A comparison of band gaps among crystals of three elements

The following table summarises calculated band gaps for 14 crystals of three elements, obtained with HSEsol in VASP. The geometries were taken from an earlier relaxation with LDA. Unlike the other columns, the mean atomic mass does not come from the calculations. It is fixed by the formula of each crystal.

\begin{tabular}{lrr}
\hline
crystal & mean atomic mass (u) & band gap (eV) \\
\hline
CsICl2 (R-3m) & 82.7 & 3.2 \\
TaNO (P2\_1/c) & 70.3 & 3.0 \\
PbTiO3 (cubic perovskite) & 60.6 & 2.6 \\
Fe3RhN (Pm-3m) & 56.9 & 0.0 \\
Ta3VO10 (Pm) & 53.8 & 2.3 \\
Zr3TiS8 (Pmm2) & 48.2 & 1.3 \\
LaScO3 (R-3c) & 46.4 & 5.8 \\
MgZn2S3 (Cm) & 41.9 & 3.7 \\
Zr3TiO8 (Pmm2) & 37.5 & 4.3 \\
SrTiO3 (cubic perovskite) & 36.7 & 3.3 \\
Ti3SnO8 (C2/m) & 32.5 & 3.2 \\
AlCuO2 (P6\_3/mmc) & 30.6 & 3.7 \\
ScAlN2 (R-3m) & 25.0 & 1.8 \\
ScAlN2 (P4/mmm) & 25.0 & 1.7 \\
\hline
\end{tabular}

The band gap ranges from 0.0 eV for Fe3RhN to 5.8 eV for LaScO3. Within this set, the mean atomic mass of a crystal gives little indication of its band gap. Averaged over the 4 crystals that contain nitrogen, the band gap is 1.6 eV, compared with 3.3 eV for the others.